This table presents the bulk modulus and mean nearest-neighbour distance of 12 crystals of four elements. The values were computed with LDA using VASP 6.6.1. Not every crystal considered here is necessarily one that can be made, because calculations of this kind do not show this, and some exist only on paper.

| crystal | structure | bulk modulus (GPa) | mean nearest-neighbour distance (Å) |
|---|---|---|---|
| Cs2Sn2Br3Cl3 | Cm | 27.73 | 2.96 |
| K2SnBi2S6 | P-31m | 36.03 | 2.72 |
| CsSc3Au2Te6 | C2/m | 40.07 | 2.85 |
| CdSnTeSe | Pmm2 | 42.60 | 2.80 |
| Zn3Hg2Te4Se | Imm2 | 54.44 | 2.62 |
| Zn3CdTe2Se2 | P3m1 | 56.97 | 2.51 |
| In5SbAs2P2 | I-4m2 | 60.39 | 2.59 |
| CdHgSeS | P3m1 | 63.26 | 2.55 |
| Al5GaSb3P3 | Cm | 67.09 | 2.43 |
| BaCaPt3O8 | R3m | 128.69 | 2.07 |
| Li2ZrMoO6 | R-3 | 145.40 | 1.93 |
| Ba4Zr3HfO12 | Im-3m | 177.26 | 2.24 |

As a rule, those crystals whose mean nearest-neighbour distance is larger have a bulk modulus that is lower. An exception is CsSc3Au2Te6 compared with K2SnBi2S6. Its mean nearest-neighbour distance is larger: 2.85 Å versus 2.72 Å. Its bulk modulus is higher: 40.07 GPa versus 36.03 GPa. The bulk modulus ranges from 27.73 GPa for Cs2Sn2Br3Cl3 to 177.26 GPa for Ba4Zr3HfO12.